### Work function and density of states near the Fermi level for a set of films that contain platinum

For 17 films that contain platinum, the work function and density of states near the Fermi level were calculated with PBE in Quantum ESPRESSO, and the results are collected in the table. Before these calculations, the structures were relaxed with a different method, PBEsol.

```
crystal           crystal structure                     film  work function (eV)  DOS within 0.2 eV of the Fermi level (states/eV per atom)
NbPt2(001)                     Immm                   16.9 Å                 5.2                                                        0.8
Zr2AlPt(001)                      –   8 Å, Al at the surface                 4.2                                                        0.9
Pt2Si3(0001)               P6_3/mmc                   12.0 Å                 4.3                                                        0.3
ZrPt(001)                         –   8 Å, Pt at the surface                 4.1                                                        0.8
CoPtSi2(001)                   P2_1                   14.1 Å                 5.0                                                        0.3
FeCoPt(100)                    Imm2                    6.6 Å                 4.5                                                        1.0
Pt2W5Si5Ge3(001)                  –  12 Å, Pt at the surface                 5.0                                                        0.6
Zr2PtSi(001)                      –   8 Å, Si at the surface                 3.9                                                        0.9
VNiPt(001)                        –   8 Å, Pt at the surface                 5.1                                                        1.1
HfPtSi2(010)                 Pmc2_1                    6.8 Å                 3.4                                                        0.7
Ba3AgPt2Si3(001)                  –  10 Å, Ag at the surface                 2.9                                                        0.5
Ni3Pt2Mo5(101)                    –  11 Å, Pt at the surface                 5.0                                                        1.0
ScHfPt3Si2(010)                   –   9 Å, Hf at the surface                 4.2                                                        0.4
Fe3Co5Pt2(110)                    –  10 Å, Pt at the surface                 5.3                                                        0.9
PdPtW(100)                     Imm2                    6.9 Å                 4.8                                                        0.8
Pt2Si(101)                   I4/mmm                    9.8 Å                 4.9                                                        0.3
PtRhO4(010)                    Cmmm                   12.8 Å                 6.5                                                        0.6
```

The work function ranges from 2.9 eV for Ba3AgPt2Si3(001) to 6.5 eV for PtRhO4(010). No consistent pattern links the work function to the density of states near the Fermi level in these data. Pt2W5Si5Ge3(001) and VNiPt(001) have nearly the same work function (5.0 eV and 5.1 eV) but clearly different values of the density of states near the Fermi level: 0.6 states/eV per atom and 1.1 states/eV per atom. Grouping the table shows a mean work function of 4.2 eV among the 8 crystals that contain silicon and of 5.0 eV among the remainder.